This table holds calculated values of the distance to the site's neighbours, density of states near the Fermi level and change in volume per atom for 13 point defects in crystals that contain silicon. The calculations were done in VASP 6.6.1 at the r2SCAN level.

| crystal | crystal structure | defect | mean distance to neighbours (Å) | DOS within 0.4 eV of the Fermi level (states/eV per atom) | change in volume (%) |
|---|---|---|---|---|---|
| CoSi2 | fluorite | 25% Cd | 2.5230 | 0.6 | 13.961 |
| Y5Si3 | P6_3/mcm | Pb-doped, cell of 32 atoms | 3.2871 | 0.6 | 1.530 |
| VSi2 | P6_422 | 11.1% Ti | 2.6029 | 0.4 | 1.217 |
| Si4GeSn3 | P-43m | 25% Ga | 2.5848 | 0.3 | 1.475 |
| TiSi2 | Fddd | 12.5% Nb | 2.6950 | 0.3 | 0.455 |
| WSiGe | Amm2 | 25% Mn | 2.6328 | 0.2 | -1.815 |
| Si5Ge3Sn2 | R3m | 25% Sb | 2.6210 | 0.2 | 0.261 |
| Si5Ge2SnC2 | R3m | 25% B | 2.1027 | 0.2 | 0.909 |
| TaSiC2 | P3m1 | As-doped, cell of 48 atoms | 2.2387 | 0.1 | 2.632 |
| Si8Ge7C | Amm2 | 14.3% As | 2.3936 | 0.1 | -0.263 |
| Si2GeC | P-4m2 | P-doped, cell of 32 atoms | 2.3510 | 0.1 | 3.593 |
| Si3C | C2/m | 12.5% B | 1.7061 | 0.1 | 0.193 |
| Si3GeSnC3 | Pm | 16.7% B | 2.0072 | 0.1 | 1.677 |

For the distance to the site's neighbours, the two extremes are Pb-doped Y5Si3, at 3.2871 Å, and Si3C with 12.5% B, at 1.7061 Å. There is a general tendency for the distance to the site's neighbours to be larger in crystals whose density of states near the Fermi level is higher. An exception appears with CoSi2 with 25% Cd and WSiGe with 25% Mn. The distance to the site's neighbours of CoSi2 with 25% Cd is smaller (2.5230 Å, against 2.6328 Å for WSiGe with 25% Mn), even though CoSi2 with 25% Cd has the higher density of states near the Fermi level (0.6 states/eV per atom, against 0.2 states/eV per atom).